Results for crystals that contain cobalt: density of states near the Fermi level and volume per atom

This table lists the density of states near the Fermi level and volume per atom of 13 crystals that contain cobalt, as calculated with r2SCAN in VASP 6.6.1.

| crystal | DOS within 0.2 eV of the Fermi level (states/eV per atom) | volume per atom (Å³) |
|---|---|---|
| Co2CuPtO4 (P2/m) | 0.3 | 10.0 |
| ThCo2H2 (P6/mmm) | 0.7 | 11.1 |
| TiTaCo6 (P4/mmm) | 0.8 | 11.4 |
| Mn2AlCo4Ge (P4/mmm) | 0.4 | 11.4 |
| Al4CoNi3 (Pmmm) | 0.5 | 11.6 |
| TaNbCo6 (P4/mmm) | 0.7 | 11.7 |
| Al3Co2Ru (P4/mmm) | 0.3 | 12.0 |
| NbAlCo2 (P4/mmm) | 0.7 | 12.6 |
| NbCo2Ru (P4/mmm) | 0.9 | 12.7 |
| Al3Co (Cu3Au type) | 0.3 | 13.3 |
| NbCo2Ag (Heusler) | 0.4 | 13.4 |
| CoAuSn2 (P-3m1) | 0.5 | 19.3 |
| CoNiSn8 (C222) | 0.4 | 22.7 |

No clear relation between volume per atom and density of states near the Fermi level can be seen in this table. Volume per atom ranges from 10.0 Å³ for Co2CuPtO4 to 22.7 Å³ for CoNiSn8. A similar volume per atom does not imply a similar density of states near the Fermi level: TiTaCo6 and Al4CoNi3 have 11.4 Å³ and 11.6 Å³, but 0.8 states/eV per atom and 0.5 states/eV per atom.